This data set lists the density of states near the Fermi level, work function and surface energy of 7 films with (110) faces. All values were calculated with PBE in GPAW.

```
crystal,crystal structure,film,DOS within 0.2 eV of the Fermi level (states/eV per atom),work function (eV),surface energy (J/m²)
Pt(110),fcc,12.6 Å,1.91,5.320,1.9
V(110),bcc,8.5 Å,1.65,4.762,2.4
ScVGe4(110),F222,8.8 Å,0.72,4.054,1.1
Al4W(110),I4/m,13.9 Å,0.59,4.000,1.6
HfN(110),rock salt,6.4 Å,0.43,3.510,2.7
Sc2BC2(110),I4/mmm,9.4 Å,0.32,3.276,1.2
Ti2CrN3(110),I4/mmm,8.4 Å,0.27,3.396,1.1
```

The largest work function in the table belongs to Pt(110) (5.320 eV), and the smallest to Sc2BC2(110) (3.276 eV). Sorting the table by work function shows that the density of states near the Fermi level is mostly higher where the work function is larger, though not in every case. Ti2CrN3(110) and Sc2BC2(110) go against this tendency. The work function of Ti2CrN3(110) is larger (3.396 eV compared with 3.276 eV), but its density of states near the Fermi level, at 0.27 states/eV per atom, is lower than the 0.32 states/eV per atom of Sc2BC2(110).